# Computed net spin moment per atom, density and formation energy across crystals that contain rhodium

Below are 6 crystals that contain rhodium with their net spin moment per atom, density and formation energy. All values were calculated in VASP at the r2SCAN level.

| crystal | net moment per atom (μB) | density (g/cm³) | formation energy (eV/atom) |
|---|---|---|---|
| Co3RhRu (Cm) | 1.575 | 10.20 | 0.10 |
| CoCuRhIr (P3m1) | 0.821 | 13.38 | 0.02 |
| Co6NiRh (Pmm2) | 1.518 | 9.60 | 0.00 |
| VRh (CsCl type) | 0.983 | 9.14 | -0.30 |
| Li7Mn4RhO12 (C2) | 0.583 | 4.50 | -2.13 |
| Ca4RhIrO8 (C2/m) | 0.143 | 5.50 | -2.26 |

CoCuRhIr has the highest density, at 13.38 g/cm³. Li7Mn4RhO12 has the lowest, at 4.50 g/cm³. Where the formation energy is higher, the density tends to be higher as well. Against the trend, Co3RhRu has a density of 10.20 g/cm³, lower than the 13.38 g/cm³ of CoCuRhIr, even though its formation energy of 0.10 eV/atom is higher than the 0.02 eV/atom of CoCuRhIr. The 3 crystals that contain cobalt have a mean density of 11.06 g/cm³, the others one of 6.38 g/cm³.